The calculations cover 7 point defects in crystals that contain oxygen. They were run with LDA in VASP. The table collects the resulting maximum gap near the Fermi level and maximum atomic spin moment. The crystal structures were relaxed beforehand with PBEsol.

| crystal | crystal structure | defect | max. gap near the Fermi level (eV) | max. spin moment of an atom (μB) |
|---|---|---|---|---|
| Lu2O3 | Ia-3 | Lu vacancy (site 2 of 2), cell of 39 atoms | 4.1 | 0.19 |
| CaCO3 | R-3c | Li interstitial, cell of 41 atoms | 2.8 | 0.28 |
| ZrO2 | I4_1/amd | Zr vacancy, cell of 29 atoms | 3.5 | 0.50 |
| HfSiO4 | P-6m2 | N-doped, cell of 36 atoms | 3.5 | 0.51 |
| CdAs2O6 | P-31m | Mo-doped, cell of 27 atoms | 1.9 | 0.61 |
| MgSb2O6 | P4_2/mnm | Sb vacancy, cell of 35 atoms | 1.1 | 0.63 |
| Li2TaNbO6 | R3 | Ta vacancy, cell of 39 atoms | 2.3 | 0.81 |

The Lu vacancy in Lu2O3 has the largest maximum gap near the Fermi level here, 4.1 eV. The Sb vacancy in MgSb2O6 has the smallest, 1.1 eV. A larger maximum atomic spin moment usually means a smaller maximum gap near the Fermi level in this table. The link is a tendency, not an exact one. One exception is N-doped HfSiO4 against the Li interstitial in CaCO3. N-doped HfSiO4 has the larger maximum atomic spin moment (0.51 μB against 0.28 μB). Yet its maximum gap near the Fermi level is larger: 3.5 eV against 2.8 eV.